Here are the calculated maximum gap near the Fermi level and defect formation energy for 9 point defects in crystals that contain silicon, obtained with r2SCAN in GPAW 26.7.0.

| crystal | crystal structure | defect | max. gap near the Fermi level (eV) | defect formation energy (eV) |
|---|---|---|---|---|
| SiC | R3m | C vacancy (site 5 of 5), cell of 69 atoms | 1.544 | 4.7 |
| Si | P6_3/mmc | Si interstitial, cell of 37 atoms | 0.421 | 3.9 |
| Si3Ge2SnN8 | Pm | Ge vacancy (site 2 of 2), cell of 27 atoms | 1.467 | 8.9 |
| Si14GeSn | P-42m | Ge-on-Si antisite (site 3 of 5), cell of 32 atoms | 0.511 | 0.0 |
| Si3Ge3N8 | Pm | Ge vacancy (site 2 of 3), cell of 27 atoms | 2.059 | 9.1 |
| Si3GeO8 | C2 | Si vacancy (site 1 of 2), cell of 23 atoms | 2.740 | 15.8 |
| SiGe4SnN8 | C2/m | Sn-on-Ge antisite (4-fold site), cell of 28 atoms | 2.033 | 0.6 |
| Si5GeSn2 | Cmm2 | Ge-on-Sn antisite, cell of 32 atoms | 0.408 | -0.3 |
| Zn4Si3GeN8 | P1 | Zn vacancy (site 1 of 4), cell of 31 atoms | 2.808 | 5.3 |

On the whole, the defect formation energy is higher where the maximum gap near the Fermi level is larger. The Sn-on-Ge antisite in SiGe4SnN8 and the Ge vacancy in Si3Ge2SnN8 go against this. The maximum gap near the Fermi level of the Sn-on-Ge antisite in SiGe4SnN8 is larger (2.033 eV against 1.467 eV), but its defect formation energy is lower (0.6 eV against 8.9 eV). The defects are neutral, and their energies are for atoms exchanged with the pure elements.